## Crystals that contain zirconium: volume per atom and density

Calculations with HSE06 in VASP 6.6.1 supply the volume per atom and density of 6 crystals that contain zirconium, and these values make up the table below. The mean atomic mass in the table is not a result of the calculations. It follows directly from the chemical formula.

| crystal | mean atomic mass (u) | volume per atom (Å³) | density (g/cm³) |
|---|---|---|---|
| ZrN (rock salt) | 53 | 11.87 | 7.36 |
| ZrB2 (P6/mmm) | 38 | 10.16 | 6.15 |
| ZrB (rock salt) | 51 | 14.64 | 5.79 |
| ZrSe2 (CdI2 type) | 83 | 28.04 | 4.92 |
| ZrS2 (CdI2 type) | 52 | 22.83 | 3.77 |
| Mg2ZrSi2 (P4/mmm) | 39 | 18.43 | 3.53 |

Of the crystals in the table, ZrSe2 has the largest volume per atom, at 28.04 Å³, and ZrB2 the smallest, at 10.16 Å³. A higher density is generally accompanied by a smaller volume per atom in this table.

One exception is ZrSe2. Its density of 4.92 g/cm³ exceeds the 3.53 g/cm³ of Mg2ZrSi2, while its volume per atom, at 28.04 Å³, is larger than that of Mg2ZrSi2, at 18.43 Å³. One might expect ZrSe2, with its larger volume per atom, to be the less dense of the two. It is not, because its atoms are heavier on average: 83 u as against 39 u for Mg2ZrSi2. As density equals mean atomic mass divided by volume per atom, this is the whole explanation.